# Table of calculated volume per atom, transverse speed of sound, longitudinal speed of sound and Poisson's ratio for crystals of space group R3

Calculations with PBEsol in VASP were carried out for 7 crystals of space group R3. The table gives the resulting volume per atom, transverse speed of sound, longitudinal speed of sound and Poisson's ratio.

| crystal | volume per atom (Å³) | transverse speed of sound (km/s) | longitudinal speed of sound (km/s) | Poisson's ratio |
|---|---|---|---|---|
| Mg2TiSnO6 | 10.78 | 4.1 | 7.46 | 0.29 |
| Nb3V3CoRh | 14.46 | 3.3 | 6.36 | 0.31 |
| Ti2AlCuO6 | 9.72 | 4.1 | 8.13 | 0.33 |
| Co3NiSi3Ge | 11.01 | 3.8 | 6.95 | 0.29 |
| PdPt3Te5Se3 | 22.04 | 1.8 | 3.93 | 0.37 |
| Co3PdSi3Ge | 11.71 | 3.3 | 6.38 | 0.32 |
| Ba3Al3Si2GeH3 | 20.42 | 3.1 | 5.03 | 0.19 |

At the two ends of the range in longitudinal speed of sound are PdPt3Te5Se3, with 3.93 km/s, and Ti2AlCuO6, with 8.13 km/s. Without exception, the order of the crystals by longitudinal speed of sound is the reverse of their order by volume per atom.